Band gap, ionisation energy and electron affinity for a set of films that contain yttrium

This table gives calculated values of band gap, ionisation energy and electron affinity for 11 films that contain yttrium. The calculations were done with r2SCAN in VASP 6.6.1. A separate method, PBEsol, was used to relax the crystal structures before these calculations were run.

\begin{tabular}{lrrrrr}
\hline
crystal & crystal structure & film & band gap (eV) & ionisation energy (eV) & electron affinity (eV) \\
\hline
YZrHCl(11-20) & R3m & 7.0 Å & 0.18 & 2.88 & 2.707 \\
Y2Sc3N5(110) & I4/mmm & 4.7 Å & 0.86 & 3.09 & 2.228 \\
Y2ScAlN4(010) & C2/m & 8.1 Å & 0.94 & 3.09 & 2.153 \\
Y2TeO2(100) & I4/mmm & 7.8 Å & 1.12 & 2.96 & 1.835 \\
YSc3InN5(010) & Imm2 & 4.6 Å & 1.49 & 3.81 & 2.316 \\
Y2AlGaN4(010) & Cm & 7.0 Å & 1.93 & 3.73 & 1.799 \\
Ba2YNbO6(110) & – & 9 Å, O at the surface & 2.76 & 5.50 & 2.741 \\
LaLuY2O6(010) & – & 8 Å, Lu at the surface & 3.09 & 4.76 & 1.675 \\
Y3P3S2O10(100) & – & 10 Å, S at the surface & 3.28 & 5.73 & 2.457 \\
LaY2ScO6(010) & – & 8 Å, Sc at the surface & 3.30 & 5.08 & 1.784 \\
YNbO4(001) & P2/c & 10.5 Å & 3.87 & 7.49 & 3.613 \\
\hline
\end{tabular}

Broadly speaking, where the ionisation energy is higher, the band gap is larger as well. Compare Y2Sc3N5(110) with Y2TeO2(100). Although Y2Sc3N5(110) has the higher ionisation energy of the two (3.09 eV and 2.96 eV), its band gap of 0.86 eV is smaller than the 1.12 eV of Y2TeO2(100).